**Elastic constant C33 and Poisson's ratio of crystals that contain nitrogen**

Below you will find 16 crystals that contain nitrogen with their elastic constant C33 and Poisson's ratio, all of them computed with SevenNet-l3i5 in SevenNet.

```json
[
  {"crystal": "HfNbCrN3 (P3m1)", "C33 (GPa)": 227.53, "Poisson's ratio": 0.379},
  {"crystal": "HfNb2V2N5 (I4mm)", "C33 (GPa)": 522.13, "Poisson's ratio": 0.366},
  {"crystal": "HfMoN2 (P-6m2)", "C33 (GPa)": 541.98, "Poisson's ratio": 0.355},
  {"crystal": "WMoN2 (P-3m1)", "C33 (GPa)": 617.79, "Poisson's ratio": 0.330},
  {"crystal": "Sc5AlN6 (P31m)", "C33 (GPa)": 204.08, "Poisson's ratio": 0.321},
  {"crystal": "ZrNbN2 (P-6)", "C33 (GPa)": 514.60, "Poisson's ratio": 0.320},
  {"crystal": "Zr2Hf2CN2 (R3m)", "C33 (GPa)": 328.93, "Poisson's ratio": 0.313},
  {"crystal": "YInN2 (R-3m)", "C33 (GPa)": 284.34, "Poisson's ratio": 0.305},
  {"crystal": "AlIn4N5 (R-3m)", "C33 (GPa)": 335.78, "Poisson's ratio": 0.300},
  {"crystal": "HfNbCN (P4/mmm)", "C33 (GPa)": 506.07, "Poisson's ratio": 0.295},
  {"crystal": "YScInN3 (P3m1)", "C33 (GPa)": 300.36, "Poisson's ratio": 0.289},
  {"crystal": "Ti4AlN5 (R-3m)", "C33 (GPa)": 495.04, "Poisson's ratio": 0.285},
  {"crystal": "Ti3VCN3 (P4mm)", "C33 (GPa)": 570.94, "Poisson's ratio": 0.282},
  {"crystal": "Na3Sc3Ga2N6 (P-6)", "C33 (GPa)": 215.82, "Poisson's ratio": 0.271},
  {"crystal": "MgSiN2 (I-42d)", "C33 (GPa)": 204.15, "Poisson's ratio": 0.266},
  {"crystal": "BN (wurtzite)", "C33 (GPa)": 824.70, "Poisson's ratio": 0.206}
]
```

Comparing the elastic constant C33 with the Poisson's ratio, there is no clear relation between them for this set of crystals. Taking the 5 crystals that contain hafnium on their own, their Poisson's ratio averages 0.342, against 0.289 for the rest.

Some of these crystals exist only on paper, and calculations like these don't show which of them can actually be made.